Values of densities for 9 crystals that contain mercury. They were calculated in the unnamed code with r2SCAN+rVV10. Mean atomic mass does not depend on the calculations. The formula fixes it.

\begin{tabular}{lrrr}
\hline
crystal & structure & mean atomic mass (u) & density (g/cm³) \\
\hline
HgTe & rock salt & 164.09 & 9.856 \\
HgSnPb4Te6 & P-3m1 & 159.47 & 8.128 \\
HgSe & P3\_221 & 139.78 & 8.883 \\
CuHgI4 & P-4m2 & 128.62 & 5.948 \\
Mg2CdHg2Te5 & C222\_1 & 120.02 & 5.836 \\
ZnCd2Hg3Te3S3 & Cm & 114.25 & 6.593 \\
Mg2CdHg3O6 & R3 & 71.57 & 7.939 \\
HgP4 & P2\_1/c & 64.90 & 5.073 \\
HgSO4 & Pmn2\_1 & 49.44 & 6.532 \\
\hline
\end{tabular}

A higher density mostly goes with a higher mean atomic mass in this table. An example that breaks the trend is Mg2CdHg3O6, whose density of 7.939 g/cm³ is higher than the 5.948 g/cm³ of CuHgI4, but whose mean atomic mass of 71.57 u is lower than the 128.62 u of CuHgI4.

CuHgI4 is less dense than Mg2CdHg3O6 although its atoms are heavier. The reason is that they take up more room: 35.9 Å³ per atom against 15.0 Å³. The highest density is that of HgTe, at 9.856 g/cm³. The lowest density is that of HgP4, at 5.073 g/cm³.